## Crystals that contain aluminium: density, Fermi velocity and volume per atom

Below are 6 crystals that contain aluminium. The density, Fermi velocity and volume per atom shown for them are AM05+SOC results from VASP.

\begin{tabular}{lrrr}
\hline
crystal & density (g/cm³) & mean Fermi velocity (×10⁵ m/s) & volume per atom (Å³) \\
\hline
Al2PtW (P4/mmm) & 12.5 & 6.02 & 14.41 \\
Al2PtMo (P4/mmm) & 10.0 & 3.48 & 14.39 \\
AlPt (CsCl type) & 12.9 & 9.45 & 14.26 \\
Al2PtRu (P4/mmm) & 10.8 & 7.32 & 13.47 \\
AlIr (CsCl type) & 13.7 & 4.19 & 13.33 \\
AlNi (CsCl type) & 6.1 & 7.31 & 11.73 \\
\hline
\end{tabular}

Sorting by volume per atom does not sort the Fermi velocity. The two look unrelated in this set of crystals. Al2PtW has the largest volume per atom here, 14.41 Å³. AlNi has the smallest, 11.73 Å³.